The table below lists the density of states near the Fermi level and lattice parameter a of 9 crystals with the wurtzite structure, calculated with LDA in GPAW 26.7.0.

| crystal | DOS within 0.2 eV of the Fermi level (states/eV per atom) | a (Å) |
|---|---|---|
| GeSn | 0.0 | 4.263 |
| TaN | 0.2 | 3.102 |
| NbN | 0.3 | 3.129 |
| BS | 0.3 | 3.390 |
| PtGe | 0.4 | 2.998 |
| WN | 0.6 | 2.870 |
| CuS | 0.7 | 3.510 |
| CuO | 1.1 | 3.040 |
| ZrAs | 1.7 | 3.876 |

Sorting by density of states near the Fermi level does not bring the lattice parameter a into any recognisable order. Of the crystals listed, GeSn has the largest lattice parameter a (4.263 Å) and WN the smallest (2.870 Å).